Table: mean nearest-neighbour distance, density of states near the Fermi level and surface energy for films with (110) faces

In this table you will find 9 films with (110) faces. I computed their mean nearest-neighbour distance, density of states near the Fermi level and surface energy with PBEsol, running VASP.

| crystal | crystal structure | film | mean nearest-neighbour distance (Å) | DOS within 0.2 eV of the Fermi level (states/eV per atom) | surface energy (J/m²) |
|---|---|---|---|---|---|
| InN(110) | rock salt | 9.8 Å | 2.25 | 0.15 | 1.66 |
| NiPtSiGe(110) | P4mm | 9.4 Å | 2.40 | 0.25 | 0.84 |
| WSi2(110) | I4/mmm | 11.4 Å | 2.54 | 0.47 | 2.55 |
| AlGaAu(110) | P4mm | 6.5 Å | 2.60 | 0.37 | 0.86 |
| Mg2ZnPd(110) | P4/mmm | 6.8 Å | 2.71 | 0.34 | 1.06 |
| LaZn2(110) | Imma | 5.9 Å | 2.71 | 0.84 | 1.22 |
| LiMg(110) | CsCl type | 19.4 Å | 2.93 | 0.49 | 0.74 |
| LuYMgAl(110) | F-43m | 5.1 Å | 3.02 | 1.42 | 1.24 |
| CsRb3(110) | Fm-3m | 12.0 Å | 4.85 | 0.95 | 0.09 |

Of the crystals in the table, LuYMgAl(110) has the highest density of states near the Fermi level (1.42 states/eV per atom) and InN(110) the lowest (0.15 states/eV per atom). On the whole, crystals with a larger mean nearest-neighbour distance also have a higher density of states near the Fermi level, though the rule is not strict. I would point to Mg2ZnPd(110) and WSi2(110) as a case that goes against this. Although Mg2ZnPd(110) has the larger mean nearest-neighbour distance (2.71 Å, compared with 2.54 Å), its density of states near the Fermi level (0.34 states/eV per atom) is lower than that of WSi2(110) (0.47 states/eV per atom).